Listed here are 11 films with (100) faces that contain silicon together with their mean nearest-neighbour distance and work function, as calculated in the unnamed plane-wave code at the PBE level.

| crystal | crystal structure | film | mean nearest-neighbour distance (Å) | work function (eV) |
|---|---|---|---|---|
| GdPdRuSi2(100) | I-4m2 | 8.2 Å | 2.52 | 4.022 |
| LaIrSi3(100) | I4mm | 8.6 Å | 2.53 | 4.030 |
| Ir3Si2C(100) | – | 8 Å, C at the surface | 2.20 | 5.236 |
| TaCo3Ir3Si3Ge2(100) | – | 14 Å, Ta at the surface | 2.39 | 4.066 |
| Mo2SiGe(100) | – | 10 Å, Mo at the surface | 2.52 | 4.259 |
| WMoSi4(100) | Cmmm | 9.1 Å | 2.54 | 4.284 |
| CoIrSiGe(100) | P2_1 | 9.4 Å | 2.39 | 4.573 |
| MoSiGe(100) | Pmn2_1 | 5.1 Å | 2.52 | 4.570 |
| ZrTiSi2(100) | – | 8 Å, Ti at the surface | 2.51 | 3.715 |
| Hf3PdSi4(100) | – | 14 Å, Pd at the surface | 2.54 | 4.711 |
| Ru4Si2GeSn(100) | – | 10 Å, Sn at the surface | 2.46 | 4.351 |

The mean nearest-neighbour distance shows no obvious dependence on the work function across the table. The work function ranges from 3.715 eV for ZrTiSi2(100) to 5.236 eV for Ir3Si2C(100).